The calculations covered 7 crystals of space group R-3. They were done in the unnamed code with r2SCAN+D3(BJ). The table records the effective hole mass, lattice parameter a and effective electron mass for each.

\begin{tabular}{lrrr}
\hline
crystal & hole mass (mₑ) & a (Å) & electron mass (mₑ) \\
\hline
La2MgSiO6 & 1.784 & 5.38 & 0.832 \\
ScSiSe3 & 2.196 & 6.48 & 0.899 \\
SiSbTe3 & 0.687 & 7.20 & 0.141 \\
Zr2HfSe6 & 0.547 & 6.54 & 0.507 \\
La2MgHfO6 & 1.095 & 5.72 & 2.464 \\
CdAsSe3 & 0.929 & 6.61 & 0.201 \\
SiBiTe3 & 0.609 & 7.30 & 0.151 \\
\hline
\end{tabular}

The effective hole mass was largest for ScSiSe3 (2.196 mₑ) and smallest for Zr2HfSe6 (0.547 mₑ). A larger effective hole mass generally went with a smaller lattice parameter a. This was a tendency, not a strict rule. Compare SiSbTe3 with Zr2HfSe6. The effective hole mass of SiSbTe3 was 0.687 mₑ, that of Zr2HfSe6 was 0.547 mₑ. The lattice parameter a came to 7.20 Å and 6.54 Å. So the lattice parameter a of SiSbTe3 was larger, against the tendency.